This table gives the volume per atom and bulk modulus of 10 crystals that contain zinc. The figures were calculated, using PBE+D3(BJ) within the unnamed code.

\begin{tabular}{lrrr}
\hline
crystal & structure & volume per atom (Å³) & bulk modulus (GPa) \\
\hline
MgZn2Si3N6 & Cm & 10.562 & 171.6 \\
Zn2NCl & R3m & 16.526 & 49.0 \\
ZnSn2O3 & P2\_1/m & 17.326 & 31.4 \\
ZnSn3O4 & Pmm2 & 17.412 & 32.2 \\
Mg2ZnCdCl8 & P-1 & 22.799 & 21.9 \\
ZnCdSe2 & P-4m2 & 23.044 & 30.1 \\
ZnCdCl4 & C2/m & 23.234 & 22.2 \\
Zn2PBr & P3m1 & 23.410 & 36.6 \\
ZnCd3Br2Cl6 & P3m1 & 25.087 & 20.5 \\
ZnSnSe2 & R3m & 26.815 & 28.2 \\
\hline
\end{tabular}

There is a tendency, rather than a strict rule, for a higher bulk modulus to accompany a smaller volume per atom. Compare Zn2PBr with Mg2ZnCdCl8. The bulk modulus is 36.6 GPa for Zn2PBr and 21.9 GPa for Mg2ZnCdCl8, so Zn2PBr has the higher bulk modulus, but its volume per atom is larger: 23.410 Å³ against 22.799 Å³.

The mean volume per atom is 23.541 Å³ among the 4 crystals that contain cadmium and 18.675 Å³ among those that do not. For the volume per atom, the extremes are ZnSnSe2 (26.815 Å³) and MgZn2Si3N6 (10.562 Å³), the former being the largest and the latter the smallest.